## Calculated volume per atom and band gap of crystals that contain selenium

For 14 crystals that contain selenium, the volume per atom and band gap were obtained from LDA calculations carried out with GPAW, and the results are collected in the following table.

```
crystal               volume per atom (Å³)  band gap (eV)
Pb2TeSe (P4/mmm)                     29.97           0.00
Mg3Te2Se (Imm2)                      29.70           2.09
Mg2TeSe (P3m1)                       28.60           1.71
K2Sn2Se5 (C2/c)                      27.97           0.83
Hg8Te2Se3S3 (P3m1)                   27.97           0.00
Mg3Te2Se (C222)                      26.30           1.18
SiSe2 (P3_221)                       23.83           1.30
AgSe (Cccm)                          23.83           0.00
GeSeS (I2_12_12_1)                   23.58           1.27
InCuSeS (I2_12_12_1)                 21.64           0.00
GaCuSe2 (Pmn2_1)                     21.16           0.00
LiAsSe2 (R3m)                        20.05           0.48
PtSe2 (CdI2 type)                    19.16           0.00
Be4SeS3 (P-43m)                      14.49           2.37
```

Of all the entries, Pb2TeSe shows the largest volume per atom (29.97 Å³) and Be4SeS3 the smallest (14.49 Å³). The volume per atom and the band gap show no evident connection across these crystals. For the 5 crystals that contain tellurium, the volume per atom averages 28.51 Å³. The other crystals have a mean value of 21.75 Å³. For Pb2TeSe the volume per atom is 29.97 Å³ and for Mg3Te2Se (Imm2) it is 29.70 Å³, nearly the same value, but the band gap is 0.00 eV for the former and 2.09 eV for the latter.